## Crystals of three elements: mean nearest-neighbour distance and formation energy

The mean nearest-neighbour distance and formation energy given here for 12 crystals of three elements came from r2SCAN+rVV10+SOC calculations run in the unnamed plane-wave code.

| crystal | structure | mean nearest-neighbour distance (Å) | formation energy (eV/atom) |
|---|---|---|---|
| Zr5CuSn3 | P6_3/mcm | 2.827 | -0.6389 |
| HgPb3Se4 | P-43m | 2.778 | -0.2357 |
| Cd3Te2Se | I-4m2 | 2.741 | -0.5653 |
| Cd2TeSe | P3m1 | 2.689 | -0.5918 |
| TaNbP2 | P-6 | 2.433 | -0.5013 |
| LaSc2N3 | P-3m1 | 2.345 | -1.8749 |
| Hf4CN3 | I4/mmm | 2.253 | -1.8191 |
| TaNbC2 | P-6 | 2.154 | -0.1879 |
| TaNbN2 | P-6 | 2.074 | -1.4122 |
| CaZrF6 | Fm-3m | 2.041 | -4.1164 |
| CaHfF6 | Fm-3m | 2.029 | -4.1375 |
| NbSiC2 | P6_3mc | 1.957 | 0.0358 |

The table showed no evident trend linking the mean nearest-neighbour distance to the formation energy. TaNbN2 and CaZrF6 had nearly the same mean nearest-neighbour distance (2.074 Å and 2.041 Å) but clearly different formation energies (-1.4122 eV/atom and -4.1164 eV/atom).